### Ionisation energy, minimum direct gap, surface energy and mean nearest-neighbour distance of films that contain selenium

Below are the ionisation energy, minimum direct gap, surface energy and mean nearest-neighbour distance of 10 films that contain selenium, all calculated in Quantum ESPRESSO at the PBE level.

```
crystal            crystal structure    film  ionisation energy (eV)  minimum direct gap (eV)  surface energy (J/m²)  mean nearest-neighbour distance (Å)
Cd4Te3Se(11-20)                  R3m  11.5 Å                     5.4                      1.2                  0.196                                 2.76
Cd5Te2Se2S(11-20)                R3m   6.7 Å                     5.5                      1.4                  0.236                                 2.64
HgCdSe2(11-20)                  P3m1   6.6 Å                     5.7                      1.3                  0.189                                 2.63
CdHg4Se5(100)                  I-4m2   8.9 Å                     5.4                      0.6                  0.145                                 2.63
Sc2Se3(010)                     Pnma   5.7 Å                     5.9                      1.3                  0.535                                 2.61
In2Se3(100)                     Imm2  10.4 Å                     5.6                      1.2                  0.293                                 2.56
Zn5TeSe4(100)                  I-4m2   6.2 Å                     5.3                      1.5                  0.314                                 2.46
Ca2Zn2SeS3(11-20)               P3m1   6.3 Å                     5.2                      2.4                  0.340                                 2.46
Zn2Cd3Se3S2(010)                  Cm   8.3 Å                     5.8                      1.6                  0.294                                 2.43
Zn2Hg2SeS3(11-20)               P3m1  10.2 Å                     5.7                      1.2                  0.170                                 2.40
```

The ionisation energy is highest for Sc2Se3(010), at 5.9 eV, and lowest for Ca2Zn2SeS3(11-20), at 5.2 eV. The ionisation energy does not follow the mean nearest-neighbour distance in any clear way here. Averaged over the 3 crystals that contain tellurium, the ionisation energy is 5.4 eV, against 5.6 eV for the remainder.